**Films that contain scandium: electron affinity, band gap, ionisation energy and mean nearest-neighbour distance**

For 9 films that contain scandium we have calculated the electron affinity, band gap, ionisation energy and mean nearest-neighbour distance with PBEsol, and the runs were done in VASP. The results are tabulated below.

| crystal | crystal structure | film | electron affinity (eV) | band gap (eV) | ionisation energy (eV) | mean nearest-neighbour distance (Å) |
|---|---|---|---|---|---|---|
| CsScF4(100) | I-4m2 | 8.1 Å | 1.689 | 6.351 | 8.040 | 2.11 |
| ScInO3(100) | C2/m | 17.2 Å | 4.123 | 2.076 | 6.199 | 2.05 |
| Sr2ScVO6(100) | I4/m | 5.5 Å | 3.605 | 2.055 | 5.660 | 1.93 |
| ScAl2N3(10-10) | – | 8 Å, Sc at the surface | 1.931 | 1.743 | 3.675 | 1.90 |
| ScInN2(010) | Pmc2_1 | 6.1 Å | 4.091 | 1.227 | 5.319 | 2.04 |
| ScAlP2(11-20) | P3m1 | 6.0 Å | 3.827 | 1.076 | 4.903 | 2.38 |
| Sc2Sb2Te5Se(010) | Cm | 4.0 Å | 4.109 | 0.923 | 5.032 | 2.71 |
| Sc3Ga2N5(100) | C2/m | 9.0 Å | 3.477 | 0.882 | 4.359 | 2.03 |
| Sc2Al3N5(001) | – | 10 Å, Sc at the surface | 2.200 | 0.298 | 2.498 | 2.02 |

By and large, the band gap rises with the ionisation energy. Crystals whose ionisation energy is higher tend to have a band gap that is larger. Sc2Sb2Te5Se(010) goes against this: its ionisation energy is higher than that of ScAl2N3(10-10) (5.032 eV against 3.675 eV), yet its band gap is smaller (0.923 eV against 1.743 eV). The highest ionisation energy in the table belongs to CsScF4(100) (8.040 eV), and the lowest to Sc2Al3N5(001) (2.498 eV).